**Crystals of space group P-43m: calculated density, volume per atom, shear modulus and longitudinal speed of sound**

Calculated with SevenNet-l3i5 in SevenNet, the density, volume per atom, shear modulus and longitudinal speed of sound of 16 crystals of space group P-43m are collected in the table below.

| crystal | density (g/cm³) | volume per atom (Å³) | shear modulus (GPa) | longitudinal speed of sound (km/s) |
|---|---|---|---|---|
| AlIn3Bi4 | 6.446 | 38.880 | 8.8 | 2.63 |
| FeCu3S4 | 4.050 | 19.203 | 11.4 | 3.47 |
| GaIn3Sb4 | 5.362 | 34.887 | 13.3 | 3.15 |
| Mn3BeSe4 | 4.252 | 23.904 | 14.7 | 4.47 |
| Be3CdTe4 | 5.143 | 26.227 | 21.8 | 3.77 |
| In4P3N | 5.098 | 23.051 | 27.3 | 4.36 |
| In4AsP3 | 4.784 | 27.212 | 31.1 | 4.54 |
| Ga4P3N | 4.416 | 18.136 | 31.6 | 5.38 |
| Y4Ni3PtSb4 | 7.587 | 22.140 | 34.6 | 4.37 |
| Mn8Ru4Si3Ge | 8.412 | 12.345 | 42.2 | 5.72 |
| Sc3GaN4 | 3.876 | 13.959 | 48.2 | 7.41 |
| TiAl3N4 | 3.427 | 11.194 | 71.4 | 8.51 |
| Si4GeC3 | 3.563 | 12.875 | 74.1 | 7.59 |
| Ga3InN4 | 6.178 | 12.768 | 76.7 | 6.51 |
| GaAl3N4 | 3.938 | 10.893 | 106.8 | 9.18 |
| B4P3N | 3.063 | 10.176 | 125.0 | 10.29 |

Shear modulus ranges from 8.8 GPa for AlIn3Bi4 up to 125.0 GPa for B4P3N. Where longitudinal speed of sound is higher, shear modulus is usually higher too.

Against the tendency, Mn3BeSe4 shows a higher longitudinal speed of sound than In4P3N (4.47 km/s vs. 4.36 km/s), while its shear modulus is lower (14.7 GPa vs. 27.3 GPa). Averaged over the 7 crystals that contain nitrogen, the shear modulus is 69.6 GPa, against 28.0 GPa for the rest.